Listed below are the calculated volume per atom and degree of spin polarisation near the Fermi level of 10 crystals that contain nickel. The calculations were done with PBE in GPAW.

| crystal | structure | volume per atom (Å³) | degree of spin polarisation (%) |
|---|---|---|---|
| CoNi2Ru | F-43m | 11.992 | 12.9 |
| TiAl2Ni | Heusler | 14.199 | 13.5 |
| Fe2NiPtB2 | Fmm2 | 9.990 | 29.8 |
| MnNi2Pd | I4/mmm | 12.713 | 34.0 |
| MnFeNi3Pt3 | P4mm | 13.284 | 36.1 |
| FeNiPt | Imm2 | 13.005 | 48.4 |
| GaFeNiPt | F-43m | 13.514 | 50.5 |
| HfFeCo3Ni3 | P4mm | 12.147 | 61.5 |
| Fe4Ni2Cu | R-3m | 11.793 | 66.7 |
| Ni3Pd | P-6m2 | 12.258 | 81.7 |

In this table, the degree of spin polarisation near the Fermi level and the volume per atom show no clear relation to each other. Among the crystals in the table, TiAl2Ni has the largest volume per atom (14.199 Å³) and Fe2NiPtB2 has the smallest volume per atom (9.990 Å³).

Calculations of this kind do not show whether all of these crystals can be made, and some of them exist only on paper.